# Mean nearest-neighbour distance and density of crystals that contain lithium

Using SevenNet with SevenNet-0, I obtained mean nearest-neighbour distance and density for 9 crystals that contain lithium. These are listed in the table. These calculations do not show whether all of these crystals can be made, and some of them exist only on paper.

| crystal | structure | mean nearest-neighbour distance (Å) | density (g/cm³) |
|---|---|---|---|
| Li3ZnCo2O6 | C2/m | 1.9605 | 4.8 |
| Li5TaO5 | C2/m | 1.9962 | 4.4 |
| LiTiO2 | R3m | 2.0680 | 3.8 |
| LiLaTiNbO6 | F-43m | 2.1356 | 5.1 |
| Li2TaNbO6 | P4/mmm | 2.1396 | 5.1 |
| LiCuAgSe2 | C2/m | 2.5713 | 5.0 |
| Li2GaPt | F-43m | 2.6354 | 8.2 |
| Li4AuPd3Pb4 | C222 | 2.8080 | 8.8 |
| LiYbRhSb | F-43m | 2.8659 | 9.3 |

Of all the crystals, LiYbRhSb has the largest mean nearest-neighbour distance, at 2.8659 Å, and Li3ZnCo2O6 has the smallest, at 1.9605 Å. Sorting by mean nearest-neighbour distance shows a tendency: the crystals with a larger mean nearest-neighbour distance mostly have a higher density. LiTiO2 and Li3ZnCo2O6 are an exception. LiTiO2 has the larger mean nearest-neighbour distance (2.0680 Å against 1.9605 Å). Yet its density is lower, at 3.8 g/cm³ against 4.8 g/cm³.